# Zinc-doped crystals and their calculated distance to the site's neighbours, change in volume per atom and substitution energy

Using SevenNet 0.13.0 with SevenNet-l3i5, we computed the distance to the site's neighbours, change in volume per atom and substitution energy of 12 zinc-doped crystals, and the table reports the results.

| crystal | crystal structure | defect | mean distance to neighbours (Å) | change in volume (%) | substitution energy (eV) |
|---|---|---|---|---|---|
| Al3InN4 | P3m1 | Zn-doped, cell of 32 atoms | 2.02 | −2.228 | 0.18 |
| AlTlF4 | I4/mcm | Zn-doped, cell of 24 atoms | 2.02 | 3.481 | 6.17 |
| Cu4O3 | I4_1/amd | Zn-doped, cell of 28 atoms | 2.03 | 1.010 | −1.15 |
| LaYAlGaO6 | R3 | Zn-doped, cell of 40 atoms | 2.07 | 2.327 | 5.46 |
| Al2O3 | R-3c | Zn-doped, cell of 40 atoms | 2.08 | 1.466 | 5.49 |
| Ga2HgS4 | I-4 | Zn-doped, cell of 35 atoms | 2.39 | −1.877 | −1.27 |
| VAl2Fe4W | P4/mmm | Zn-doped, cell of 32 atoms | 2.59 | 0.818 | 0.84 |
| Al4CuRu | I422 | Zn-doped, cell of 24 atoms | 2.63 | 0.487 | 0.23 |
| Li2InNi | F-43m | Zn-doped, cell of 32 atoms | 2.65 | −0.469 | −0.22 |
| Al6Ni2IrRu3 | P4mm | Zn-doped, cell of 24 atoms | 2.66 | 1.187 | 0.88 |
| NiAg | R-3m | Zn-doped, cell of 32 atoms | 2.69 | −1.021 | −0.99 |
| Cd3Hg2Te5 | R3m | Zn-doped, cell of 30 atoms | 2.72 | −1.344 | 0.06 |

The highest substitution energy in the table belongs to Zn-doped AlTlF4 (6.17 eV), and the lowest to Zn-doped Ga2HgS4 (−1.27 eV). A larger change in volume per atom is mostly accompanied by a higher substitution energy in this set, though not in every case. Zn-doped Cu4O3 runs against this trend. Its change in volume per atom is larger than that of Zn-doped Al3InN4 (1.010 % against −2.228 %), yet its substitution energy is lower (−1.15 eV against 0.18 eV). Averaged over the 7 crystals that contain aluminium, the substitution energy is 2.75 eV. For the remaining crystals, the average is −0.71 eV. The energies of the defects, which are neutral, are calculated for exchange of atoms with the pure elements.